## Exercise: comparing band gap, ionisation energy and mean nearest-neighbour distance across films that contain fluorine

Here we look at 14 films that contain fluorine. Their band gap, ionisation energy and mean nearest-neighbour distance were calculated with PBEsol, using Quantum ESPRESSO, and are collected in the table.

| crystal | crystal structure | film | band gap (eV) | ionisation energy (eV) | mean nearest-neighbour distance (Å) |
|---|---|---|---|---|---|
| YOF(100) | P4/nmm | 3.8 Å | 4.27 | 5.74 | 2.1313 |
| NaZnF3(001) | Pnma | 8.1 Å | 3.72 | 7.30 | 2.0440 |
| K2SiF6(110) | Fm-3m | 11.5 Å | 6.96 | 8.34 | 1.9393 |
| K3Ca3C3S2O7F3(11-20) | – | 8 Å, S at the surface | 3.44 | 5.54 | 1.8044 |
| SrCdF4(11-20) | R-3m | 4.0 Å | 4.43 | 7.15 | 2.2697 |
| BaIF(100) | P4/nmm | 4.6 Å | 4.15 | 6.42 | 2.8443 |
| MgZnNF(11-20) | P-6m2 | 3.5 Å | 2.43 | 5.22 | 1.9068 |
| BaLiTeF(100) | P4/nmm | 4.5 Å | 2.21 | 4.83 | 2.5751 |
| SrF2(111) | fluorite | 10.0 Å | 6.47 | 7.74 | 2.4734 |
| CaZnF4(010) | Cmmm | 3.5 Å | 3.65 | 6.57 | 2.0948 |
| LiAlF4(110) | P-43m | 8.8 Å | 6.61 | 9.65 | 1.7168 |
| ZnCdF4(100) | Cmmm | 13.9 Å | 2.46 | 8.38 | 2.0494 |
| NaF(001) | rock salt | 13.9 Å | 5.75 | 6.82 | 2.3179 |
| CaF2(001) | Pnma | 3.5 Å | 7.49 | 9.09 | 2.2190 |

In this set, no crystal has a band gap above that of CaF2(001) (7.49 eV), and none has one below that of BaLiTeF(100) (2.21 eV). If we order the crystals by ionisation energy, the band gap mostly increases along the list as well. Not every pair follows this. Although ZnCdF4(100) has a higher ionisation energy than YOF(100) (8.38 eV against 5.74 eV), its band gap is smaller (2.46 eV against 4.27 eV).